Computed distance to the site's neighbours and change in volume per atom for a set of point defects in crystals that contain nitrogen

The 17 point defects in crystals that contain nitrogen below are listed with their distance to the site's neighbours and change in volume per atom, computed by PBE in ABINIT 10.8.3.

| crystal | crystal structure | defect | mean distance to neighbours (Å) | change in volume (%) |
|---|---|---|---|---|
| Ga2PN | P3m1 | 25% Si | 1.750 | -1.4 |
| Al2PN | R3m | 25% Si | 1.770 | -3.3 |
| Si3N4 | I-43d | 12.5% O | 1.825 | 1.9 |
| Al5GaN6 | P3m1 | O-doped, cell of 48 atoms | 1.965 | 0.8 |
| ScAl2GaN4 | Pm | 25% O, +1.6% biaxial strain in the (001) plane | 2.010 | -0.5 |
| GaAlN2 | P3m1 | 12.5% C | 2.028 | 1.4 |
| AlGa5P2N4 | Cm | 25% C | 2.039 | 0.5 |
| Ga2InN3 | P6_3mc | 16.7% C | 2.054 | 1.6 |
| AlGa2PN2 | Cm | 25% Zn | 2.158 | 0.2 |
| Sc2GaN3 | C2/m | Hf-doped, cell of 24 atoms | 2.214 | 0.3 |
| Sc2AlN3 | P2/m | 16.7% C | 2.222 | 2.1 |
| GaN | wurtzite | P-doped, cell of 36 atoms | 2.232 | 3.6 |
| Sn3N4 | Fd-3m | 12.5% O | 2.258 | 3.1 |
| ZrN | NiAs type | 25% Hf | 2.279 | -0.8 |
| InAlN2 | P3m1 | Cd-doped, cell of 36 atoms | 2.287 | 2.2 |
| AlIn2N3 | P-3m1 | 25% Sn | 2.343 | 2.8 |
| ScAlGaN3 | P3m1 | 16.7% S | 2.382 | 11.1 |

Of the crystals listed, ScAlGaN3 with 16.7% S has the largest distance to the site's neighbours (2.382 Å) and Ga2PN with 25% Si the smallest (1.750 Å). A larger change in volume per atom mostly goes with a larger distance to the site's neighbours in these crystals. An exception is Si3N4 with 12.5% O: its change in volume per atom is larger than that of ZrN with 25% Hf (1.9 % against -0.8 %), yet its distance to the site's neighbours is smaller (1.825 Å against 2.279 Å). Within the table, the 4 crystals that contain phosphorus show a mean distance to the site's neighbours of 1.929 Å, compared with 2.161 Å for those that do not.